With tblite, the bulk modulus and lattice parameter a were computed at the GFN1-xTB level for 6 crystals with the hcp structure, which are collected in the following table.

| crystal | bulk modulus (GPa) | a (Å) |
|---|---|---|
| Ag | 113.19 | 2.98 |
| Ti | 152.50 | 2.96 |
| Pd | 149.23 | 2.76 |
| Ir | 208.21 | 2.76 |
| Ru | 215.01 | 2.73 |
| Rh | 191.45 | 2.71 |

Crystals with a higher bulk modulus tend to have a smaller lattice parameter a. Against this tendency, the lattice parameter a of Ti (2.96 Å) is larger than that of Pd (2.76 Å), even though the bulk modulus of Ti (152.50 GPa) is higher than that of Pd (149.23 GPa).